This table lists the Fermi velocities of 8 crystals that contain nickel, calculated with PBE in GPAW. All calculations start from structures previously relaxed with LDA. Unlike the other columns, the mean atomic mass is obtained from the formula alone.

```
crystal   structure  mean Fermi velocity (×10⁵ m/s)  mean atomic mass (u)
TiNiCu         I4mm                           3.617                    57
Co2NiCu          Cm                           2.334                    60
AlNi2Mo     Heusler                           3.329                    60
NiCuRh2          Cm                           2.060                    82
NiAg        WC type                           3.322                    83
CdNiPt2        C2/m                           3.352                   140
InNiPt2        C2/m                           4.093                   141
NiPt3    Cu3Au type                           3.175                   161
```

No systematic connection between the Fermi velocity and the mean atomic mass is apparent in these data. InNiPt2 shows the highest Fermi velocity in the set, 4.093 ×10⁵ m/s, while NiCuRh2 shows the lowest, 2.060 ×10⁵ m/s.